The entries in the table are the density, c-axis lattice thermal conductivity at 300 K and volume per atom of 6 crystals that contain gallium, computed with PET-OMat-S in UPET. The mean atomic mass in the table is not a result of the calculations but follows directly from the chemical formula.

| crystal | density (g/cm³) | c-axis lattice thermal conductivity at 300 K (W/(m K)) | mean atomic mass (u) | volume per atom (Å³) |
|---|---|---|---|---|
| GaCuSe2 (I-42d) | 5.34 | 6.3 | 72.8 | 22.6 |
| GaCuO2 (P6_3/mmc) | 6.03 | 21.8 | 41.3 | 11.4 |
| AlGa7N8 (P3m1) | 5.60 | 109.6 | 39.2 | 11.6 |
| GaInO3 (P6_3/mmc) | 6.43 | 14.2 | 46.5 | 12.0 |
| AlGa2InAs4 (I-42m) | 4.80 | 15.2 | 72.6 | 25.1 |
| Al2Ga3P5 (R3m) | 3.33 | 28.7 | 41.8 | 20.9 |

As a rule, though not always, a crystal with a larger volume per atom also has a higher mean atomic mass. AlGa7N8 and GaCuO2 go against this trend. AlGa7N8 has the larger volume per atom of the two (11.6 Å³ against 11.4 Å³), yet its mean atomic mass, 39.2 u, is lower than that of GaCuO2, 41.3 u. The largest volume per atom in the table belongs to AlGa2InAs4 (25.1 Å³), the smallest to GaCuO2 (11.4 Å³).